Values of bulk modulus, density and longitudinal speed of sound in crystals of space group P-6m2

Calculations with PET-MAD-S 1.6, run in UPET, provide the bulk modulus, density and longitudinal speed of sound of the 15 crystals of space group P-6m2 below.

| crystal | bulk modulus (GPa) | density (g/cm³) | longitudinal speed of sound (km/s) |
|---|---|---|---|
| Rh9Mo | 245.7 | 12.1 | 5.65 |
| Ta2SeS | 154.3 | 12.1 | 4.34 |
| VWN2 | 305.8 | 11.6 | 6.85 |
| Zr3HfNb4N8 | 243.0 | 8.6 | 7.44 |
| InCu2Sb | 82.9 | 8.1 | 3.82 |
| HfAlN2F | 191.6 | 7.4 | 6.19 |
| Ba2Ag2BiAs | 41.2 | 7.0 | 3.29 |
| RbPb2PBr2 | 30.0 | 5.9 | 2.88 |
| Zr6AlSiC4 | 149.7 | 5.8 | 7.01 |
| MgCdSe2 | 52.5 | 4.7 | 3.93 |
| MgCuSe2 | 60.2 | 4.6 | 4.14 |
| ZrTi7S8 | 121.1 | 4.6 | 6.99 |
| Ba3SeS2 | 41.6 | 4.5 | 3.98 |
| Cs3HBr2 | 10.7 | 3.6 | 2.13 |
| Na2Be2SbAs | 38.2 | 3.4 | 4.73 |

No crystal here exceeds Zr3HfNb4N8 in longitudinal speed of sound (7.44 km/s), and none falls below Cs3HBr2 (2.13 km/s). As a rule, the longitudinal speed of sound is higher where the bulk modulus is higher, with some exceptions. Compared with Na2Be2SbAs, InCu2Sb has a higher bulk modulus (82.9 GPa against 38.2 GPa) and still a longitudinal speed of sound that is lower (3.82 km/s against 4.73 km/s). A further exception involves Rh9Mo and Zr6AlSiC4: Rh9Mo has the higher bulk modulus (245.7 GPa against 149.7 GPa), yet its longitudinal speed of sound of 5.65 km/s is lower than the 7.01 km/s of Zr6AlSiC4. The 3 crystals that contain zirconium have a mean longitudinal speed of sound of 7.15 km/s, the others a mean of 4.33 km/s.